Calculated band gap, basal-plane thermal expansion coefficient at 300 K, formation energy and elastic constant C33 are given for 7 crystals that contain scandium, using PBEsol as implemented in VASP.

| crystal | structure | band gap (eV) | basal-plane thermal expansion coefficient at 300 K (×10⁻⁶/K) | formation energy (eV/atom) | C33 (GPa) |
|---|---|---|---|---|---|
| ScIn2N3 | P-3m1 | 1.181 | 9.4 | -0.589 | 354.2 |
| Y2ScInN4 | P4mm | 0.330 | 12.3 | -1.381 | 301.1 |
| ScAlIn2N4 | R-3m | 1.690 | 10.2 | -0.694 | 407.8 |
| Y2ScGaN4 | R-3m | 0.499 | 10.9 | -1.437 | 361.4 |
| YSc2N3 | P-3m1 | 0.000 | 8.5 | -1.977 | 399.8 |
| KScO2 | R-3m | 3.589 | 11.4 | -2.862 | 205.2 |
| ScPO4 | I4_1/amd | 4.682 | 5.4 | -3.026 | 403.1 |

With 12.3 ×10⁻⁶/K, the basal-plane thermal expansion coefficient at 300 K of Y2ScInN4 is the largest in the set. At the other end, ScPO4 has 5.4 ×10⁻⁶/K. Where the elastic constant C33 is higher, the basal-plane thermal expansion coefficient at 300 K is usually smaller. An exception is ScAlIn2N4, whose elastic constant C33 of 407.8 GPa exceeds that of YSc2N3 (399.8 GPa), yet whose basal-plane thermal expansion coefficient at 300 K (10.2 ×10⁻⁶/K) is larger than that of YSc2N3 (8.5 ×10⁻⁶/K). For ScAlIn2N4 and ScPO4, the elastic constants C33 almost coincide at 407.8 GPa and 403.1 GPa, while the basal-plane thermal expansion coefficients at 300 K are 10.2 ×10⁻⁶/K and 5.4 ×10⁻⁶/K.